Table of effective hole mass and effective electron mass for crystals of space group P-4m2

For 6 crystals of space group P-4m2, we calculated the effective hole mass and effective electron mass with r2SCAN+D3(BJ), running GPAW. Here is what came out. For the geometry, we relied on structures relaxed earlier with PBEsol. The mean atomic mass is given by the formula of each crystal and is not an output of the calculations.

| crystal | hole mass (mₑ) | mean atomic mass (u) | electron mass (mₑ) |
|---|---|---|---|
| MgCd3S4 | 0.46 | 61.2 | 0.198 |
| Al2BiAs | 0.14 | 84.5 | 0.080 |
| GaBP2 | 0.24 | 35.6 | 0.256 |
| Cd3HgS4 | 0.29 | 83.3 | 0.122 |
| Al4Bi2SbAs | 0.13 | 90.3 | 0.078 |
| ZnCd3S4 | 0.36 | 66.4 | 0.166 |

On the whole, the mean atomic mass goes down as the effective hole mass goes up, although some crystals may not fit the trend. ZnCd3S4 and GaBP2 go against this. The effective hole mass of ZnCd3S4 is larger (0.36 mₑ versus 0.24 mₑ), but its mean atomic mass, 66.4 u, is higher than the 35.6 u of GaBP2. For the 3 crystals that contain sulfur, the effective hole mass comes to 0.37 mₑ on average, against 0.17 mₑ for the remaining ones. The effective hole mass is largest for MgCd3S4 and smallest for Al4Bi2SbAs, with values of 0.46 mₑ and 0.13 mₑ.